**Computed work function and density of states near the Fermi level for a set of films with (101) faces**

The data set covers 8 films with (101) faces. For each of them the work function and density of states near the Fermi level were calculated in VASP 6.6.1 with LDA, and the results are listed in the table. The geometries come from an earlier relaxation with PBEsol and were kept as they were for the present calculations.

| crystal | crystal structure | film | work function (eV) | DOS within 0.2 eV of the Fermi level (states/eV per atom) |
|---|---|---|---|---|
| CoPtSi4(101) | P4/mmm | 9.6 Å | 5.1 | 0.206 |
| SrCo2P2(101) | I4/mmm | 7.1 Å | 4.4 | 0.538 |
| HfWO4(101) | P4/mmm | 5.7 Å | 4.1 | 0.643 |
| Ti5Pb2Sb8(101) | – | 11 Å, Pb at the surface | 4.2 | 0.670 |
| CoSn2(101) | I4/mcm | 8.2 Å | 4.6 | 0.695 |
| NiW(101) | P4/mmm | 10.8 Å | 5.4 | 0.812 |
| MnSn2(101) | I4/mcm | 6.2 Å | 4.5 | 0.834 |
| Th4AgHg(101) | – | 9 Å, Hg at the surface | 3.8 | 1.392 |

Among the crystals listed, the highest density of states near the Fermi level belongs to Th4AgHg(101) (1.392 states/eV per atom) and the lowest density of states near the Fermi level to CoPtSi4(101) (0.206 states/eV per atom). There is no evident connection between the density of states near the Fermi level and the work function of the crystals listed here.